### Computed minimum direct gaps of selected crystals that contain calcium

Calculations with HSEsol in the unnamed code provide the minimum direct gaps of the 13 crystals that contain calcium compiled below. The crystal structures had been relaxed beforehand with PBEsol. The mean atomic mass requires no calculation, since it is fixed by the chemical formula.

| crystal | structure | mean atomic mass (u) | minimum direct gap (eV) |
|---|---|---|---|
| CaTi2PbO6 | P4/mmm | 43.9 | 3.421 |
| CaF2 | rutile | 26.0 | 8.945 |
| CaPb3Se2S2 | P4/mmm | 110.5 | 0.441 |
| CaTiO3 | R-3 | 27.2 | 5.395 |
| BaCaSn2O6 | P4/mmm | 51.1 | 3.625 |
| CaAsCN | R3m | 35.3 | 2.229 |
| CaZn5O6 | P3m1 | 38.6 | 2.406 |
| CaZrO3 | cubic perovskite | 35.9 | 5.267 |
| CaTiO3 | P4mm | 27.2 | 4.425 |
| CaPCN | R3m | 24.3 | 2.598 |
| Ca5Zn2O7 | C2/m | 31.7 | 4.869 |
| Ba2Ca3As2O2 | I4/mmm | 64.1 | 1.862 |
| CaF2 | Pnma | 26.0 | 9.916 |

The data show a tendency for the mean atomic mass to be lower in crystals whose minimum direct gap is larger. The tendency does not hold for CaZrO3 relative to CaPCN: with 5.267 eV against 2.598 eV, CaZrO3 has the larger minimum direct gap, but its mean atomic mass of 35.9 u is higher than that of CaPCN, 24.3 u.

Likewise, BaCaSn2O6 has a larger minimum direct gap than CaAsCN (3.625 eV and 2.229 eV, respectively), while the mean atomic mass of BaCaSn2O6 (51.1 u) is higher than that of CaAsCN (35.3 u). The smallest minimum direct gap in the table is that of CaPb3Se2S2 (0.441 eV), and the largest minimum direct gap is that of CaF2 (Pnma) (9.916 eV).